## Calculated change in volume per atom and distance to the site's neighbours of point defects in crystals that contain silicon

Calculated change in volume per atom and distance to the site's neighbours are given for 19 point defects in crystals that contain silicon, using PET-OMat-S as implemented in UPET.

```
crystal	crystal structure	defect	change in volume (%)	mean distance to neighbours (Å)
BaMg4Si3	P4/mmm	8.33% Ge	0.29	2.53
SiO2	I4_1/amd	12.5% N	1.35	1.82
HfTiSi4	Amm2	12.5% Ga	1.02	2.69
Si2Ge3Sn	Imm2	Sb-doped, cell of 30 atoms	0.37	2.70
SiC	R3m	4.76% S	2.03	2.22
Si7Ge5	Cm	4.76% Al	0.79	2.45
Si3Ge3N8	P-6	11.1% Sb	1.66	1.97
CoPdSi4	P4/mmm	Au-doped, cell of 24 atoms	1.32	2.57
Ti2CoNiSi8	Cmmm	Mn-doped, cell of 24 atoms	-1.44	2.58
SiGe5N8	Pm	20% In	6.94	2.07
Mg2SiO4	Cmc2_1	B-doped, cell of 42 atoms	2.33	2.07
Co4Si3Ge	R3	As-doped, cell of 32 atoms	0.17	2.59
Si3N4	I-43d	12.5% C	2.32	1.82
Ti3NbSi2Ge2	Pm	Ga-doped, cell of 32 atoms	0.29	2.86
Si4GeC3	Amm2	16.7% B	2.31	2.00
Si2Sn	P3m1	Al-doped, cell of 48 atoms	0.57	2.51
SiGePbC	R3m	14.3% P	3.83	2.24
MgSiN2	Pna2_1	6.25% Sb	1.33	2.29
Co2NiSi6	P-3m1	12.5% Fe	0.15	2.31
```

Changes in volume per atom range from -1.44 % for Mn-doped Ti2CoNiSi8 to 6.94 % for SiGe5N8 with 20% In. Crystals with a larger change in volume per atom tend to have a smaller distance to the site's neighbours. Compared with Co2NiSi6 with 12.5% Fe, HfTiSi4 with 12.5% Ga has a larger change in volume per atom (1.02 % versus 0.15 %) and yet a larger distance to the site's neighbours (2.69 Å versus 2.31 Å). A mean change in volume per atom of 3.06 % is found for the 4 crystals that contain nitrogen. The remaining crystals average 1.03 %. For SiO2 with 12.5% N and MgSiN2 with 6.25% Sb, the changes in volume per atom almost coincide at 1.35 % and 1.33 %, while the distances to the site's neighbours are 1.82 Å and 2.29 Å.